Here we look at 11 crystals of space group P4/mmm. The table shows their volume per atom and density. We calculated these values with SevenNet-l3i5, using SevenNet. The mean atomic mass was not computed by the program. It is simply worked out from the formula.

```
crystal,mean atomic mass (u),volume per atom (Å³),density (g/cm³)
KLaRu2Se6,85.4,24.20,5.9
SrCaZr2O6,40.6,14.61,4.6
VMoN2,43.7,9.51,7.6
BaHf2SnO6,70.9,14.53,8.1
SrNb2PbO6,57.7,13.77,7.0
Sr2ZrRuO6,46.4,13.64,5.6
Cd2TeS,96.1,24.99,6.4
MnCrSe2,66.2,19.07,5.8
MgAlHC,16.1,9.58,2.8
Ta3Ru2,149.0,16.49,15.0
Sr2TaSnO6,57.1,13.99,6.8
```

The volume per atom is largest for Cd2TeS. Its value is 24.99 Å³. The volume per atom is smallest for VMoN2. Its value is 9.51 Å³. There is a tendency in the table. Crystals with a higher mean atomic mass generally show a larger volume per atom. It holds for most crystals, but not necessarily for all. Not every crystal follows this trend. Compare SrNb2PbO6 with SrCaZr2O6. SrNb2PbO6 has the higher mean atomic mass of the two, 57.7 u against 40.6 u. Yet its volume per atom is smaller, 13.77 Å³ against 14.61 Å³.